Table of net spin moment per atom and volume per atom: crystals of space group P4mm

The following table holds 6 crystals of space group P4mm together with their net spin moment per atom and volume per atom, all calculated by me with LDA in SIESTA 5.4.2.

```
crystal    net moment per atom (μB)  volume per atom (Å³)
CdCoIrSi                       0.00                 13.19
CoIrSb2O6                      0.15                 11.44
ScZrMnCo                       0.16                 14.74
Cr2TeSe                        0.16                 19.15
CoAu2Sn                        0.21                 16.23
Fe2TeSe                        0.84                 18.28
```

Among these crystals, the volume per atom of Cr2TeSe is largest, at 19.15 Å³, while that of CoIrSb2O6 is smallest, at 11.44 Å³. Crystals with a larger net spin moment per atom mostly have a larger volume per atom as well. The tendency does not hold for CoAu2Sn and Cr2TeSe: although the net spin moment per atom of CoAu2Sn (0.21 μB) is larger than that of Cr2TeSe (0.16 μB), the volume per atom of CoAu2Sn (16.23 Å³) is smaller than that of Cr2TeSe (19.15 Å³).